For 8 crystals of space group R3m I have put together the band gaps below. None of these numbers are measured. They come from PBE0@PBE calculations run in GPAW 26.7.0. Before these calculations, the structures were relaxed with r2SCAN+D3(BJ), which is a different method from the one used for the values here. The mean atomic mass is not a result of the calculations. It follows directly from the formula.

```
crystal    band gap (eV)  mean atomic mass (u)
InSbTe2Se          0.906                114.15
In2TeSe            1.042                109.05
GaInSe2            1.597                 85.62
W3MoS8             2.154                 75.33
GaSe               2.310                 74.35
GaInSeS            2.159                 73.89
CdSnS2             1.929                 73.81
Ga2SeS             2.729                 62.62
```

The band gap ranges from 0.906 eV for InSbTe2Se up to 2.729 eV for Ga2SeS. There is a tendency for a higher mean atomic mass to go with a smaller band gap. It is a tendency, not a strict rule. Compare GaSe with CdSnS2: the mean atomic mass is 74.35 u for GaSe and 73.81 u for CdSnS2, so GaSe has the higher mean atomic mass. Even so, its band gap of 2.310 eV is larger than the 1.929 eV of CdSnS2. Among the 4 crystals that contain indium, the band gap averages 1.426 eV, while the other crystals average 2.280 eV.